# Table of volume per atom and formation energy for crystals of space group C222

All entries in the table come from PBE calculations in GPAW and give the volume per atom and formation energy of 20 crystals of space group C222.

<table>
<tr><th>crystal</th><th>volume per atom (Å³)</th><th>formation energy (eV/atom)</th></tr>
<tr><td>Hf2GeO6</td><td>22.6</td><td>-2.6437</td></tr>
<tr><td>Ti2SnO6</td><td>21.3</td><td>-2.4249</td></tr>
<tr><td>Si2SnO6</td><td>16.7</td><td>-2.2065</td></tr>
<tr><td>Ge2SnO6</td><td>18.9</td><td>-1.4207</td></tr>
<tr><td>Zr2HfGeS8</td><td>24.4</td><td>-1.0831</td></tr>
<tr><td>ZrHfSn2S8</td><td>26.3</td><td>-0.8256</td></tr>
<tr><td>Zr2Ni2PtRuSi4</td><td>14.9</td><td>-0.8125</td></tr>
<tr><td>ScGa3Ge2S8</td><td>19.7</td><td>-0.5685</td></tr>
<tr><td>HfTi2VSi8</td><td>14.4</td><td>-0.5032</td></tr>
<tr><td>Ta2VSi6</td><td>14.2</td><td>-0.4587</td></tr>
<tr><td>Ta2MoSi6</td><td>14.3</td><td>-0.4547</td></tr>
<tr><td>Nb2Al5Ga</td><td>16.0</td><td>-0.4048</td></tr>
<tr><td>W2MoSi6</td><td>13.6</td><td>-0.3331</td></tr>
<tr><td>AlGaIn4As6</td><td>27.4</td><td>-0.2908</td></tr>
<tr><td>ZnGa8Pt</td><td>18.7</td><td>-0.1399</td></tr>
<tr><td>NiAuSn8</td><td>24.8</td><td>-0.0853</td></tr>
<tr><td>TiCr2Ga6</td><td>16.0</td><td>-0.0074</td></tr>
<tr><td>W2MoGe6</td><td>15.4</td><td>0.0565</td></tr>
<tr><td>HfSi4Ge6Sn</td><td>24.4</td><td>0.1626</td></tr>
<tr><td>TiCr2Sn6</td><td>21.0</td><td>0.1686</td></tr>
</table>

No clear trend connects volume per atom with formation energy in this set. Of all entries, AlGaIn4As6 has the largest volume per atom, at 27.4 Å³, and W2MoSi6 the smallest volume per atom, at 13.6 Å³.